Calculated minimum direct gap, electron affinity, ionisation energy and surface energy of films with (010) faces

In the table, 7 films with (010) faces are listed together with their minimum direct gap, electron affinity, ionisation energy and surface energy, obtained from PBE calculations performed in CP2K.

```
crystal        crystal structure    film  minimum direct gap (eV)  electron affinity (eV)  ionisation energy (eV)  surface energy (J/m²)
Cs4RbF5(010)                C2/m   8.5 Å                     4.09                     0.8                   4.913                  0.269
LaBO3(010)                P2_1/m  10.3 Å                     4.00                     2.3                   6.335                  1.020
AlGa4As5(010)                 Cm   8.2 Å                     1.30                     3.8                   4.912                  0.590
Sb4Te5Se(010)                 Cm   8.5 Å                     1.01                     3.7                   4.516                  0.217
Al2GaSb3(010)               Imm2  19.8 Å                     0.96                     4.1                   4.698                  0.573
AlGaInP3(010)                 Cm   6.0 Å                     0.89                     4.9                   5.624                  0.788
GaInN2(010)               Pmc2_1  11.8 Å                     0.48                     4.6                   5.074                  1.365
```

The ionisation energies roughly follow the surface energies, with the higher ionisation energies found mostly among the crystals of higher surface energy. This does not hold for AlGa4As5(010) compared with Cs4RbF5(010). With a higher surface energy, 0.590 J/m² versus 0.269 J/m², AlGa4As5(010) nonetheless has a lower ionisation energy, 4.912 eV versus 4.913 eV. The surface energies range from 0.217 J/m² for Sb4Te5Se(010) to 1.365 J/m² for GaInN2(010).